For 7 crystals with the wurtzite structure, the table lists the elastic constant C33, elastic constant C12 and lattice parameter c as computed with PW91. I ran all calculations in SIESTA.

```
crystal	C33 (GPa)	C12 (GPa)	c (Å)
BP	434	57.5	5.345
ZnO	237	112.0	5.264
GaP	175	43.3	6.436
AlP	169	54.0	6.414
InP	120	42.9	6.930
ZnSe	119	52.2	6.586
CdSe	82	45.2	7.085
```

The elastic constant C12 ranges from 42.9 GPa for InP to 112.0 GPa for ZnO. As a rule, though not without exceptions, the crystals with a larger lattice parameter c are those whose elastic constant C12 is lower. Compare ZnSe and GaP. The lattice parameter c of ZnSe is larger (6.586 Å against 6.436 Å), but its elastic constant C12 is higher (52.2 GPa against 43.3 GPa), contrary to the tendency. Among the crystals, 4 contain phosphorus. Their mean elastic constant C12 is 49.4 GPa, compared with 69.8 GPa for the others.